Computed values for crystals of space group I4/mmm: shear modulus and elastic constant C44

With PBEsol in GPAW 26.7.0, the shear modulus and elastic constant C44 were calculated for 13 crystals of space group I4/mmm. The results are listed in the table. The mean atomic mass was not calculated here. It is given by the chemical formula alone.

```
crystal	shear modulus (GPa)	C44 (GPa)	mean atomic mass (u)
WMo2	137	123	125.25
K5Sr2Bi3	10	10	99.77
Ca4Bi2O	31	24	84.90
Ba2HfO4	63	46	73.88
Ba2ZrO4	60	46	61.41
HfH2	34	41	60.17
Rb2PtH4	7	8	52.86
Y2AlN3	121	124	41.14
K2PtH4	9	9	39.62
Ti3MoC4	216	191	35.95
Na2PtH4	13	10	35.01
CaAl2	17	38	31.35
Li2PtH4	16	8	30.43
```

No steady rise or fall in elastic constant C44 is found down the group: Li2PtH4 8 GPa, Na2PtH4 10 GPa, K2PtH4 9 GPa, Rb2PtH4 8 GPa. Only one element is changed. When the crystals are compared, a higher elastic constant C44 is usually matched by a higher shear modulus. K5Sr2Bi3 is an exception. Its elastic constant C44 is higher than that of Li2PtH4 (10 GPa against 8 GPa). Yet its shear modulus, 10 GPa, is lower than that of Li2PtH4, 16 GPa. The crystals that contain platinum number 4. A mean elastic constant C44 of 9 GPa is found for them, against 71 GPa for the rest.